The table lists 18 crystals of three elements together with their shear modulus, formation energy and density. All values were calculated with r2SCAN in GPAW.

```
crystal          structure  shear modulus (GPa)  formation energy (eV/atom)  density (g/cm³)
In4SbP3              P-43m                30.54                     −0.3095            5.032
Li2InAg              F-43m                21.45                     −0.3180            5.583
GaAgTe2              I-42d                18.24                     −0.3502            5.888
Al2AsP               P-6m2                39.02                     −0.3635            3.889
ZrAlCu2            Heusler                53.68                     −0.4007            6.807
LiZn2Rh            Heusler                38.45                     −0.4184            7.487
KSnSb               P6_3mc                15.19                     −0.4319            4.234
LiIn2Rh            Heusler                40.58                     −0.5051            8.312
BaSrPb4               P2/m                17.17                     −0.6010            7.973
GaCuS2               I-42d                38.18                     −0.7266            4.359
BaCd2As2             P-3m1                29.78                     −0.7938            6.126
HfTaIr6              Fm-3m               197.05                     −0.7995           20.814
LuAuSn        half-Heusler                48.70                     −0.8969           11.302
CsCdI3    cubic perovskite                10.95                     −1.2813            4.860
YPtSb         half-Heusler                52.42                     −1.3732            9.447
K2PtCl6              Fm-3m                10.05                     −1.4563            3.492
CsCdBr3   cubic perovskite                14.29                     −1.5936            4.731
NaLi3Br4             Pm-3m                17.25                     −1.8313            3.370
```

The shear modulus and the density tend to move together. A crystal with a higher shear modulus usually has a higher density as well. The tendency does not hold everywhere. Take Al2AsP and BaSrPb4. The shear modulus of Al2AsP is 39.02 GPa and that of BaSrPb4 is 17.17 GPa, so Al2AsP has the higher shear modulus. Even so, the density of Al2AsP is lower than that of BaSrPb4, 3.889 g/cm³ compared with 7.973 g/cm³.